Calculated effective electron mass and minimum direct gap for crystals that contain lutetium

For 8 crystals that contain lutetium, we calculated the effective electron mass and minimum direct gap with r2SCAN, using GPAW. The results are collected in the following table. The mean atomic mass in the table is not a calculated result. It follows directly from the formula.

| crystal | structure | electron mass (mₑ) | mean atomic mass (u) | minimum direct gap (eV) |
|---|---|---|---|---|
| LuAl3O6 | R3 | 0.42 | 35 | 5.99 |
| LuScSi2O7 | C2/c | 2.97 | 35 | 5.02 |
| CsLuC2O6 | C2/c | 1.06 | 43 | 5.28 |
| LaLuSi2O7 | C2 | 0.57 | 44 | 5.31 |
| LuNbO4 | Cmmm | 0.89 | 55 | 2.84 |
| LuYTa2O8 | P2 | 1.88 | 63 | 4.92 |
| Lu2H2C | I-4m2 | 1.49 | 73 | 1.65 |
| Lu3InO6 | Pm | 0.39 | 74 | 2.59 |

Of all crystals here, Lu2H2C comes out with the smallest minimum direct gap, 1.65 eV. At the other end is LuAl3O6, with 5.99 eV. On the whole, a larger minimum direct gap tends to come with a lower mean atomic mass. This does not hold for LaLuSi2O7 and LuScSi2O7. The minimum direct gap of LaLuSi2O7 is larger (5.31 eV against 5.02 eV), but its mean atomic mass of 44 u is higher than the 35 u of LuScSi2O7. Keep in mind that calculations like these don't show whether all of these crystals can actually be made. Some of them exist only on paper.